Summary of calculated net spin moments per atom in crystals that contain sulfur

Here we summarize WC calculations in FLEUR MaX-R8.1 of the net spin moments per atom for 8 crystals that contain sulfur. All calculations start from structures relaxed with PBEsol. Unlike the other columns, the mean atomic mass is taken from the formula rather than calculated.

```
crystal  structure  mean atomic mass (u)  net moment per atom (μB)
SmS      rock salt                    91                     2.922
Eu2TeS        R-3m                   116                     3.477
FeCoS2        R-3m                    45                     0.772
GdS      rock salt                    95                     3.404
ScMn3S4       R-3m                    42                     0.000
CdFeSO         R3m                    54                     0.920
Mn2SeS        P3m1                    55                     2.449
Mn2TeS        R-3m                    67                     0.000
```

Crystals that contain manganese, 3 in this table, average 0.816 μB in net spin moment per atom, while the others average 2.299 μB. As a rule, the mean atomic mass is higher where the net spin moment per atom is larger, with some exceptions. Compare CdFeSO and Mn2TeS. The net spin moment per atom is larger for CdFeSO (0.920 μB against 0.000 μB), but the mean atomic mass of CdFeSO is lower (54 u against 67 u), contrary to the trend.